# Table of maximum shift of a host atom, defect formation energy and outward shift of the neighbours for calcium vacancies

MACE 0.3.16 was used to calculate the maximum shift of a host atom, defect formation energy and outward shift of the neighbours of 8 calcium vacancies with MACE-MPA-0, and the results were entered in the table.

| crystal | crystal structure | defect | max. shift of a host atom (Å) | defect formation energy (eV) | mean outward shift of neighbours (Å) |
|---|---|---|---|---|---|
| CaSeO4 | P6_222 | Ca vacancy, cell of 35 atoms | 0.46 | 10.38 | 0.059 |
| Ca2Si | Pnma | Ca vacancy (3-fold site), cell of 23 atoms | 0.27 | 1.91 | 0.142 |
| Ca3LaSi8 | P-4m2 | Ca vacancy (site 2 of 2), cell of 23 atoms | 0.06 | 2.62 | −0.019 |
| CsCaH3 | R-3m | Ca vacancy, −1% biaxial strain in the (111) plane, cell of 44 atoms | 0.42 | 5.37 | 0.295 |
| CaIrO3 | Cmcm | Ca vacancy, cell of 29 atoms | 0.20 | 5.66 | 0.069 |
| CaH2 | Pnma | Ca vacancy, cell of 23 atoms | 2.60 | 3.59 | 0.438 |
| Ca2Pd3Ge | R-3m | Ca vacancy, cell of 23 atoms | 0.67 | 1.50 | −0.052 |
| CaTe | rock salt | Ca vacancy, cell of 31 atoms | 0.07 | 0.63 | 0.071 |

No clear relation between the defect formation energy and the maximum shift of a host atom appeared in this table. Of the crystals listed, the Ca vacancy in CaSeO4 had the highest defect formation energy, 10.38 eV, and the Ca vacancy in CaTe had the lowest defect formation energy, 0.63 eV.

Only neutral defects were considered, and the energies assumed exchange of atoms with the pure elements.